## Computed formation energy and density of states near the Fermi level of crystals that contain lead

The table lists formation energy and density of states near the Fermi level for 9 crystals that contain lead, calculated at the PBEsol level with VASP 6.6.1.

<table>
<tr><th>crystal</th><th>formation energy (eV/atom)</th><th>DOS within 0.2 eV of the Fermi level (states/eV per atom)</th></tr>
<tr><td>Nb6GePb (P-6m2)</td><td>0.0105</td><td>1.096</td></tr>
<tr><td>Tl2NiPbTe4 (I-42m)</td><td>-0.0850</td><td>0.707</td></tr>
<tr><td>In5Pb3 (C222)</td><td>0.0150</td><td>0.491</td></tr>
<tr><td>VPbB2O6 (R-3)</td><td>-2.2069</td><td>0.470</td></tr>
<tr><td>BaNb2PbO6 (P4/mmm)</td><td>-2.5374</td><td>0.296</td></tr>
<tr><td>Si2Pb3C3 (Pm)</td><td>0.8420</td><td>0.294</td></tr>
<tr><td>Ge3Pb5C2 (I-4m2)</td><td>0.8688</td><td>0.172</td></tr>
<tr><td>SiSnPb (Cm)</td><td>0.2424</td><td>0.127</td></tr>
<tr><td>GeSnPb2C2 (Imm2)</td><td>0.9983</td><td>0.116</td></tr>
</table>

Among these crystals, the highest density of states near the Fermi level belongs to Nb6GePb and the lowest density of states near the Fermi level to GeSnPb2C2. A higher density of states near the Fermi level generally goes with a lower formation energy across these crystals. Compare Nb6GePb with BaNb2PbO6: the density of states near the Fermi level is 1.096 states/eV per atom against 0.296 states/eV per atom, while the formation energy is 0.0105 eV/atom against -2.5374 eV/atom, so the formation energy of Nb6GePb is higher despite its higher density of states near the Fermi level. The mean density of states near the Fermi level is 0.194 states/eV per atom for the 3 crystals that contain carbon and 0.531 states/eV per atom for all others.

The calculations cover crystals that may never have been made. They do not show which of them can be prepared.